### Films with (0001) faces: surface energy and density of states near the Fermi level

We calculated the surface energy and density of states near the Fermi level of 10 films with (0001) faces with PBEsol, using VASP, and list them in the table.

| crystal | crystal structure | film | surface energy (J/m²) | DOS within 0.2 eV of the Fermi level (states/eV per atom) |
|---|---|---|---|---|
| Na(0001) | hcp | 9.3 Å | 0.234 | 0.49 |
| BaPb3(0001) | R-3m | 5.7 Å | 0.395 | 0.46 |
| Ti3S4(0001) | P6_3/m | 8.4 Å | 1.141 | 0.76 |
| HfSn2(0001) | P6_222 | 12.6 Å | 1.386 | 0.57 |
| Mn3Ge(0001) | P6_3/mmc | 4.1 Å | 2.015 | 1.02 |
| Ni(0001) | hcp | 16.1 Å | 2.215 | 2.01 |
| VSi2(0001) | P6_422 | 4.2 Å | 2.342 | 0.79 |
| Rh(0001) | hcp | 4.4 Å | 2.351 | 1.86 |
| Fe3Ni2(0001) | R-3m | 4.0 Å | 2.561 | 1.15 |
| Co3Mo(0001) | P6_3/mmc | 6.0 Å | 3.014 | 1.05 |

On the whole, the surface energy is higher where the density of states near the Fermi level is higher, although the rule is not strict. Not every pair fits, however. Compared with Co3Mo(0001), Ni(0001) has the higher density of states near the Fermi level, 2.01 states/eV per atom against 1.05 states/eV per atom, and still its surface energy of 2.215 J/m² is lower than the 3.014 J/m² of Co3Mo(0001).